## Distance to the site's neighbours, change in volume per atom and maximum atomic spin moment across titanium-doped crystals

Here are 14 titanium-doped crystals. Their distance to the site's neighbours, change in volume per atom and maximum atomic spin moment were calculated with r2SCAN in VASP.

```
crystal	crystal structure	defect	mean distance to neighbours (Å)	change in volume (%)	max. spin moment of an atom (μB)
AuSn	NiAs type	Ti-doped, cell of 32 atoms	2.7989	-1.0	1.19
AlGa3Sb4	R3m	Ti-doped, cell of 32 atoms	2.7072	0.8	0.86
NbFeSb	half-Heusler	Ti-doped, cell of 24 atoms	2.5910	-0.2	0.32
K2NaGaAs2	C2/c	Ti-doped, cell of 24 atoms	2.5618	0.6	0.79
MgScSe2I	I-4m2	Ti-doped, cell of 25 atoms	2.4869	-0.9	0.88
ZnS	P6_3mc	Ti-doped, cell of 36 atoms	2.4396	1.2	1.53
Al2GaInN4	P-42m	Ti-doped, cell of 32 atoms	2.0319	0.9	0.80
Al2O3	R-3c	Ti-doped, cell of 40 atoms	2.0208	1.8	0.88
ScAlN2	Cm	Ti-doped, cell of 24 atoms	2.0177	-1.5	0.60
NbInO4	P2/c	Ti-doped, cell of 24 atoms	1.9848	-0.6	0.15
Li2TaSbO6	R3	Ti-doped, cell of 40 atoms	1.9766	-0.5	0.19
SrBi2O6	P-31m	Ti-doped, cell of 27 atoms	1.9759	-2.3	0.14
KNbO3	R3m	Ti-doped, cell of 35 atoms	1.8837	-1.1	0.09
YNbO4	C2/c	Ti-doped, cell of 24 atoms	1.8669	-0.8	0.21
```

Ti-doped ZnS has the largest maximum atomic spin moment (1.53 μB), Ti-doped KNbO3 the smallest (0.09 μB). The distance to the site's neighbours and the maximum atomic spin moment tend to move together: larger distance to the site's neighbours, larger maximum atomic spin moment. One exception is Ti-doped NbFeSb. Its distance to the site's neighbours is larger than that of Ti-doped Al2O3 (2.5910 Å vs 2.0208 Å), but its maximum atomic spin moment is smaller (0.32 μB vs 0.88 μB).